## Computed effective hole mass and band gap for a set of crystals that contain tantalum

For 6 crystals that contain tantalum, the effective hole mass and band gap were calculated with revTPSS using VASP. The results are given in the table below. The geometries used here were taken from earlier relaxations with PBE. Unlike the other columns, the mean atomic mass was derived from the chemical formula rather than from the calculations.

```
crystal	structure	hole mass (mₑ)	band gap (eV)	mean atomic mass (u)
TaInSi2O8	I-4m2	2.45	3.619	40
TaGaC2	P6_3mc	2.82	0.593	69
LiTaNbHO6	R3	1.93	3.721	38
Y2TaNbO8	C2	1.76	3.782	48
TaAlSi2O8	I-4m2	1.93	3.851	33
NaLiTaNbO6	R3	2.58	3.267	40
```

Of the crystals in the table, TaAlSi2O8 had the largest band gap (3.851 eV) and TaGaC2 the smallest band gap (0.593 eV). On the whole, the band gap and the effective hole mass moved in opposite directions: crystals whose band gap was larger mostly had a smaller effective hole mass. Compared with Y2TaNbO8, TaAlSi2O8 had a larger band gap (3.851 eV against 3.782 eV) but a larger effective hole mass (1.93 mₑ against 1.76 mₑ), contrary to the trend.